Estimated Vickers hardness, minimum optical phonon frequency, Poisson's ratio and density of crystals that contain arsenic

For 9 crystals that contain arsenic, the estimated Vickers hardness, minimum optical phonon frequency, Poisson's ratio and density were computed at the MACE-MPA-0 level with MACE. The table gives the results.

```json
[
  {"crystal": "Al3AsPN (Cm)", "estimated Vickers hardness (GPa)": 5.5, "min. optical phonon at Γ (cm⁻¹)": 68, "Poisson's ratio": 0.330, "density (g/cm³)": 3.2},
  {"crystal": "AlIn5SbAs5 (Pm)", "estimated Vickers hardness (GPa)": 3.2, "min. optical phonon at Γ (cm⁻¹)": 39, "Poisson's ratio": 0.321, "density (g/cm³)": 5.1},
  {"crystal": "GaAs (wurtzite)", "estimated Vickers hardness (GPa)": 4.8, "min. optical phonon at Γ (cm⁻¹)": 64, "Poisson's ratio": 0.292, "density (g/cm³)": 5.1},
  {"crystal": "AlGa2SbAs2 (I-4m2)", "estimated Vickers hardness (GPa)": 4.4, "min. optical phonon at Γ (cm⁻¹)": 64, "Poisson's ratio": 0.287, "density (g/cm³)": 4.8},
  {"crystal": "AlIn6As7 (Cm)", "estimated Vickers hardness (GPa)": 3.3, "min. optical phonon at Γ (cm⁻¹)": 44, "Poisson's ratio": 0.323, "density (g/cm³)": 5.1},
  {"crystal": "In6As5P (Cm)", "estimated Vickers hardness (GPa)": 3.3, "min. optical phonon at Γ (cm⁻¹)": 45, "Poisson's ratio": 0.326, "density (g/cm³)": 5.2},
  {"crystal": "AlGa4As4P (Imm2)", "estimated Vickers hardness (GPa)": 5.6, "min. optical phonon at Γ (cm⁻¹)": 61, "Poisson's ratio": 0.282, "density (g/cm³)": 4.6},
  {"crystal": "AlGa4As5 (Imm2)", "estimated Vickers hardness (GPa)": 5.1, "min. optical phonon at Γ (cm⁻¹)": 58, "Poisson's ratio": 0.288, "density (g/cm³)": 4.8},
  {"crystal": "In6SbAs5 (P3m1)", "estimated Vickers hardness (GPa)": 2.9, "min. optical phonon at Γ (cm⁻¹)": 24, "Poisson's ratio": 0.328, "density (g/cm³)": 5.3}
]
```

In6SbAs5 reaches the highest density in the table (5.3 g/cm³), while Al3AsPN has the lowest (3.2 g/cm³). The density and the estimated Vickers hardness tend to move in opposite directions. Where the density is higher, the estimated Vickers hardness is mostly lower. An exception appears between In6As5P (density 5.2 g/cm³, estimated Vickers hardness 3.3 GPa) and AlIn5SbAs5 (density 5.1 g/cm³, estimated Vickers hardness 3.2 GPa). The density is higher for In6As5P, but its estimated Vickers hardness is higher.